**Density of states near the Fermi level and work function for a set of films with (10-10) faces**

Listed below are the calculated density of states near the Fermi level and work function of 6 films with (10-10) faces. The calculations were done with PBEsol in VASP. We did not relax the structures again. They had already been relaxed with LDA.

| crystal | crystal structure | film | DOS within 0.2 eV of the Fermi level (states/eV per atom) | work function (eV) |
|---|---|---|---|---|
| GeSn(10-10) | NiAs type | 10.1 Å | 0.4 | 4.06 |
| ZrN(10-10) | NiAs type | 5.5 Å | 0.5 | 3.47 |
| ScRuGe(10-10) | P-62m | 11.9 Å | 0.6 | 3.99 |
| TiS(10-10) | NiAs type | 13.8 Å | 0.9 | 4.01 |
| Ru(10-10) | hcp | 9.3 Å | 1.2 | 4.84 |
| NiPd(10-10) | R-3m | 6.1 Å | 1.6 | 5.06 |

Among the crystals in the table, NiPd(10-10) has the largest work function (5.06 eV) and ZrN(10-10) has the smallest work function (3.47 eV). In most cases, a higher density of states near the Fermi level goes together with a larger work function. The trend does not hold for ScRuGe(10-10) and GeSn(10-10). Although ScRuGe(10-10) has the higher density of states near the Fermi level of the two (0.6 states/eV per atom against 0.4 states/eV per atom), its work function is smaller than that of GeSn(10-10) (3.99 eV against 4.06 eV).